The following table holds 8 sheets that contain tellurium. For each of them the mean nearest-neighbour distance, layer spacing and maximum atomic spin moment were calculated with PBE+D3(BJ), and the program used was VASP.

\begin{tabular}{lrrrr}
\hline
crystal & form & mean nearest-neighbour distance (Å) & layer spacing (Å) & max. spin moment of an atom (μB) \\
\hline
TiVTe2Se2 & 2 layers & 2.572 & 6.26 & 1.3 \\
ZrVTe2Se2 & 2 layers & 2.623 & 6.29 & 1.4 \\
HfVTe2Se2 & 2 layers & 2.620 & 6.33 & 1.4 \\
TaVTe4 & 2 layers & 2.723 & 6.57 & 1.3 \\
VTe2 & turned 180°, Te over a deeper Te & 2.680 & 6.65 & 0.8 \\
ScVTe10 & 2 layers & 2.830 & 7.17 & 1.1 \\
Ce2TeI2 & parallel, I over Ce & 3.145 & 10.96 & 1.0 \\
CeTe3 & 2 layers & 3.153 & 12.53 & 0.7 \\
\hline
\end{tabular}

A similar layer spacing does not guarantee a similar maximum atomic spin moment. TaVTe4 has 6.57 Å and VTe2 has 6.65 Å, but their maximum atomic spin moments are 1.3 μB and 0.8 μB. In most of the table, the maximum atomic spin moment falls as the layer spacing rises, so that a larger layer spacing tends to come with a smaller maximum atomic spin moment.

HfVTe2Se2 and TiVTe2Se2 go against this. Although HfVTe2Se2 has the larger layer spacing of the two (6.33 Å and 6.26 Å), its maximum atomic spin moment of 1.4 μB is larger than the 1.3 μB of TiVTe2Se2. Of the crystals in the table, 3 contain selenium. Their mean maximum atomic spin moment is 1.4 μB, while that of the others is 1.0 μB.